A table of formation energy, density and mean nearest-neighbour distance for crystals of space group Cmmm

Below are the formation energy, density and mean nearest-neighbour distance of 18 crystals of space group Cmmm. Each value comes from a PET-OMat-S calculation carried out in UPET.

```
crystal	formation energy (eV/atom)	density (g/cm³)	mean nearest-neighbour distance (Å)
NbBiSe4	-0.34	5.9	2.64
WMoSi2Ge2	-0.19	9.2	2.65
NbVSi2	-0.27	5.7	2.50
Co2NiMo3	0.02	9.9	2.63
MnNi2Pd2Pt3	-0.14	14.2	2.70
TiNbS4	-1.01	3.7	2.41
BaSrPd4As4	-0.75	7.5	2.75
ZrSnTe4	-0.34	5.6	2.90
HfSnS4	-0.84	5.0	2.52
Zr2AlInN4	-0.93	6.7	2.20
ZrFeH2	-0.24	6.9	1.90
Hf3PbSe8	-0.88	6.8	2.66
Fe2NiW2	0.11	14.0	2.56
Ta3ZnGa	-0.10	13.5	2.57
ThReB4	-0.54	11.4	2.03
MnMo	0.10	9.2	2.57
Co3RuSi8	-0.39	5.1	2.34
TiSnSe4	-0.55	5.2	2.58
```

Of the crystals in the table, MnNi2Pd2Pt3 has the highest density, at 14.2 g/cm³, while TiNbS4 has the lowest, at 3.7 g/cm³. On the whole, the formation energy is higher where the density is higher, although the rule is not strict. One exception is BaSrPd4As4, which has a higher density than NbVSi2 (7.5 g/cm³ against 5.7 g/cm³) but a lower formation energy (−0.75 eV/atom against −0.27 eV/atom).